Crystals of space group R32: lattice parameter a and effective hole mass

Listed below are 7 crystals of space group R32. For each, the lattice parameter a and effective hole mass were calculated with PBEsol, using the unnamed code.

| crystal | a (Å) | hole mass (mₑ) |
|---|---|---|
| Sc2ZrPbO6 | 5.6376 | 2.88 |
| La2ZrPbO6 | 6.1900 | 2.13 |
| ZrAl2PbO6 | 5.2932 | 1.23 |
| BaHfAl2O6 | 5.3293 | 1.04 |
| BaZrAl2O6 | 5.3338 | 1.03 |
| CaZrAl2O6 | 5.2052 | 0.98 |
| BaTiAl2O6 | 5.2726 | 0.96 |

The largest value of the lattice parameter a is 6.1900 Å, for La2ZrPbO6. The smallest is 5.2052 Å, for CaZrAl2O6. In most cases, the crystal with the larger effective hole mass also has the larger lattice parameter a. Some pairs break this pattern.

ZrAl2PbO6 and BaZrAl2O6 form an exception. The effective hole mass of ZrAl2PbO6 is 1.23 mₑ, against 1.03 mₑ for BaZrAl2O6. The lattice parameter a of ZrAl2PbO6 is 5.2932 Å, which is smaller than the 5.3338 Å of BaZrAl2O6. For the 3 crystals that contain lead, the lattice parameter a averages 5.7069 Å. For all others it averages 5.2852 Å.